Results for crystals of space group Fmm2: shear modulus and longitudinal speed of sound

We look at 16 crystals of space group Fmm2 in this table. The shear modulus and longitudinal speed of sound were calculated with PET-OMat-S, using UPET.

```json
[
  {"crystal": "Co2SnPb3", "shear modulus (GPa)": 29.3, "longitudinal speed of sound (km/s)": 3.0},
  {"crystal": "TiTa3Si2", "shear modulus (GPa)": 104.7, "longitudinal speed of sound (km/s)": 5.5},
  {"crystal": "Li2Ga2TeSe3", "shear modulus (GPa)": 17.3, "longitudinal speed of sound (km/s)": 3.7},
  {"crystal": "Ag12Sn3Sb", "shear modulus (GPa)": 17.4, "longitudinal speed of sound (km/s)": 3.2},
  {"crystal": "Mo10Si3Ge3", "shear modulus (GPa)": 105.4, "longitudinal speed of sound (km/s)": 6.4},
  {"crystal": "Si3Ge4SnC8", "shear modulus (GPa)": 144.2, "longitudinal speed of sound (km/s)": 8.4},
  {"crystal": "GaAgHg2Se2S2", "shear modulus (GPa)": 16.6, "longitudinal speed of sound (km/s)": 3.4},
  {"crystal": "Al2Ni3Cu2Rh", "shear modulus (GPa)": 59.3, "longitudinal speed of sound (km/s)": 5.6},
  {"crystal": "Sr3Ca5In2Bi2", "shear modulus (GPa)": 12.2, "longitudinal speed of sound (km/s)": 3.2},
  {"crystal": "Ag12SnSb3", "shear modulus (GPa)": 15.5, "longitudinal speed of sound (km/s)": 3.2},
  {"crystal": "W3Si5Ge", "shear modulus (GPa)": 151.4, "longitudinal speed of sound (km/s)": 6.4},
  {"crystal": "HfTa3Si2", "shear modulus (GPa)": 105.2, "longitudinal speed of sound (km/s)": 5.0},
  {"crystal": "W2MoSi4Ge2", "shear modulus (GPa)": 143.6, "longitudinal speed of sound (km/s)": 6.4},
  {"crystal": "ZrTa3Si2", "shear modulus (GPa)": 106.1, "longitudinal speed of sound (km/s)": 5.4},
  {"crystal": "In3Au12Sb", "shear modulus (GPa)": 12.9, "longitudinal speed of sound (km/s)": 2.9},
  {"crystal": "In2CdSnAs2P2", "shear modulus (GPa)": 27.3, "longitudinal speed of sound (km/s)": 4.2}
]
```

Crystals with a higher longitudinal speed of sound tend to have a higher shear modulus as well. Take GaAgHg2Se2S2 and Co2SnPb3. The longitudinal speed of sound of GaAgHg2Se2S2 is higher, 3.4 km/s against 3.0 km/s. But its shear modulus is lower, 16.6 GPa against 29.3 GPa.